### Calculated effective electron mass, density and volume per atom for crystals that contain germanium

For 17 crystals that contain germanium, we calculated the effective electron mass, density and volume per atom with r2SCAN, using VASP 6.6.1. The results are collected in the following table.

| crystal | electron mass (mₑ) | density (g/cm³) | volume per atom (Å³) |
|---|---|---|---|
| Ba2CdGe2O7 (P-42_1m) | 0.4 | 5.133 | 17.37 |
| ZrHf2GeO8 (P2) | 1.2 | 6.863 | 13.08 |
| Ge3N2O3 (Cmc2_1) | 0.2 | 5.655 | 10.79 |
| Si2GeSnO8 (C2/m) | 0.3 | 5.653 | 9.19 |
| Ge2Bi2S5 (Cm) | 0.3 | 5.250 | 25.43 |
| SiGe5N8 (F-43m) | 0.4 | 6.191 | 9.64 |
| Si3Ge2PbN8 (Pm) | 0.5 | 5.373 | 12.12 |
| Cs2GeF6 (Fm-3m) | 0.6 | 4.181 | 19.96 |
| Si5Ge6Sn (Cm) | 0.3 | 4.294 | 22.39 |
| MgGeO3 (R32) | 0.3 | 5.013 | 9.60 |
| KGeI3 (R3m) | 0.4 | 3.722 | 43.93 |
| In2SiGeO7 (Cm) | 0.3 | 5.341 | 12.50 |
| MgHfCdGeO6 (R3) | 0.4 | 7.289 | 11.02 |
| Si10GeSn (Pm) | 0.3 | 3.063 | 21.33 |
| SiGeSn2Se4S4 (C2) | 0.4 | 3.873 | 27.95 |
| MgGeSeC (Pmm2) | 0.3 | 4.319 | 18.06 |
| Mg2GeSnO4 (Cm) | 2.1 | 4.893 | 12.89 |

On the whole, a larger volume per atom tends to come with a lower density. This does not hold for ZrHf2GeO8 and MgGeO3. The volume per atom of ZrHf2GeO8 is larger (13.08 Å³ against 9.60 Å³), but its density of 6.863 g/cm³ is higher than the 5.013 g/cm³ of MgGeO3. Heavier atoms make ZrHf2GeO8 the denser of the two. Its mean atomic mass is 54 u, while that of MgGeO3 is 29 u, and this more than offsets the larger volume per atom of ZrHf2GeO8. The highest density in the table belongs to MgHfCdGeO6, with 7.289 g/cm³, and the lowest to Si10GeSn, with 3.063 g/cm³.